Table of gap between filled and empty levels and defect formation energy for point defects in crystals that contain oxygen

For 8 point defects in crystals that contain oxygen, the gap between filled and empty levels and defect formation energy were calculated with LDA in Quantum ESPRESSO 7.5. The results are listed in the table below.

\begin{tabular}{lrrrr}
\hline
crystal & crystal structure & defect & gap between filled and empty levels (eV) & defect formation energy (eV) \\
\hline
BaTiO3 & cubic perovskite & Ba vacancy, cell of 39 atoms & 0.0 & 9.5 \\
Mg2AlGa3O8 & Imm2 & Mg vacancy, cell of 27 atoms & 0.0 & 9.4 \\
HfO2 & P4\_2/mnm & O vacancy, cell of 23 atoms & 0.9 & 7.7 \\
Li2TaSbO6 & R3 & Li vacancy (site 1 of 2), cell of 39 atoms & 0.0 & 5.5 \\
Li2MnO3 & C2/m & Li vacancy (site 3 of 3), cell of 35 atoms & 0.0 & 4.3 \\
K3TaSb2O9 & P-3m1 & O vacancy (next to 1 Sb and 1 Ta), cell of 29 atoms & 0.7 & 3.8 \\
LaYO3 & P3m1 & La-on-Y antisite, cell of 30 atoms & 4.0 & 0.5 \\
Zn2GeSnO6 & R3 & Ge-on-Sn antisite, cell of 40 atoms & 2.0 & -0.3 \\
\hline
\end{tabular}

As a rule, a larger gap between filled and empty levels goes with a lower defect formation energy, though not in every case. Compare the O vacancy in HfO2 (gap between filled and empty levels 0.9 eV, defect formation energy 7.7 eV) with the Li vacancy in Li2MnO3 (gap between filled and empty levels 0.0 eV, defect formation energy 4.3 eV). The gap between filled and empty levels is larger for the O vacancy in HfO2, but the defect formation energy is higher, contrary to the tendency.

The defects carry no charge, and the atoms added or removed are exchanged with the pure elements.